## Band gaps computed for crystals of three elements

Listed below are 10 crystals of three elements with their band gaps, as calculated with rev-vdW-DF2 in CP2K. Structural relaxation had been carried out earlier with a different method, PBE. The mean atomic mass came from the formula alone and needed no calculation.

```
crystal           mean atomic mass (u)  band gap (eV)
Al2GaN3 (Cm)                     27.62          3.108
LiNbO3 (R-3c)                    29.57          2.434
Al6AsP5 (Pmm2)                   32.64          1.456
YSc4N5 (C2/m)                    33.88          0.000
Zr3Ge3N8 (R3)                    43.12          1.162
BaClF (P4/nmm)                   63.93          5.347
TaNb2N3 (Amm2)                   68.13          0.000
TaAgS3 (Cmcm)                    77.00          0.000
HfW5N6 (P-31m)                   98.48          0.000
Pd2Pt4Si3 (Amm2)                119.71          0.000
```

The table showed a tendency for crystals of larger band gap to have a lower mean atomic mass. The tendency did not hold for BaClF and Al6AsP5. With a larger band gap (5.347 eV against 1.456 eV), BaClF nevertheless had the higher mean atomic mass of the two (63.93 u against 32.64 u).